Listed below are 13 sheets that contain tin together with their ionisation energy, electron affinity and band gap, as calculated with r2SCAN+rVV10 using VASP. The structures were taken from an earlier relaxation with PBE+D3(BJ).

| crystal | form | ionisation energy (eV) | electron affinity (eV) | band gap (eV) |
|---|---|---|---|---|
| SnPbO2 | 2 layers | 3.5 | 2.02 | 1.5 |
| SnO | 3 layers | 5.3 | 3.33 | 2.0 |
| Pt2SnSe6 | single layer | 5.7 | 4.53 | 1.2 |
| PtSnS4 | single layer | 6.4 | 4.96 | 1.4 |
| SnPbI6 | single layer | 6.4 | 5.44 | 1.0 |
| GeSn2Se6 | 2 layers | 6.1 | 5.60 | 0.5 |
| GeSnSe4 | single layer | 6.0 | 5.60 | 0.4 |
| GeSnS4 | 2 layers | 6.8 | 5.65 | 1.1 |
| GeSn3Se8 | 2 layers | 6.2 | 5.66 | 0.5 |
| TiSn3Se8 | 2 layers | 6.3 | 5.91 | 0.4 |
| TiSn2S6 | 2 layers | 6.7 | 5.92 | 0.8 |
| ZrSnSe2S2 | 2 layers | 6.4 | 6.38 | 0.0 |
| ZrSnS4 | 2 layers | 6.9 | 6.40 | 0.5 |

A crystal with a larger electron affinity usually has a smaller band gap, with some exceptions. The comparison of TiSn2S6 with GeSnSe4 departs from the trend: the electron affinity is 5.92 eV for TiSn2S6 and 5.60 eV for GeSnSe4, but the band gap is 0.8 eV and 0.4 eV, so TiSn2S6 has the larger value. The largest band gap in the table belongs to SnO (2.0 eV), the smallest to ZrSnSe2S2 (0.0 eV). Of the crystals in the table, 6 contain selenium. Their mean band gap is 0.5 eV, against 1.2 eV for the others.